## Density of states near the Fermi level, mean nearest-neighbour distance and band gap across crystals of three elements

The following table gives density of states near the Fermi level, mean nearest-neighbour distance and band gap for 11 crystals of three elements. The values were obtained from TPSS calculations performed with VASP.

```
crystal            DOS within 0.2 eV of the Fermi level (states/eV per atom)  mean nearest-neighbour distance (Å)  band gap (eV)
Mo3SiC4 (P-43m)                                                          0.7                                 1.94          0.000
LaAl2Ge2 (P-3m1)                                                         0.4                                 2.68          0.000
Si2GeC (Pmn2_1)                                                          0.1                                 2.02          0.000
TaNb3C4 (Pm-3m)                                                          0.4                                 2.25          0.000
Al3NiPt (P3m1)                                                           0.2                                 2.48          0.000
LiAuSn2 (P-3m1)                                                          0.4                                 2.76          0.000
Ti4CN3 (Pm-3m)                                                           0.4                                 2.13          0.000
In2AgSn2 (Fmm2)                                                          0.5                                 3.03          0.000
TiAl2W (Pmmm)                                                            0.5                                 2.71          0.000
CaRu2Ge2 (I4/mmm)                                                        0.5                                 2.60          0.000
Hf2TeN2 (P-3m1)                                                          0.1                                 2.34          0.000
```

Among the crystals listed, In2AgSn2 has the largest mean nearest-neighbour distance (3.03 Å) and Mo3SiC4 the smallest (1.94 Å). For these crystals, density of states near the Fermi level and mean nearest-neighbour distance vary largely independently of one another.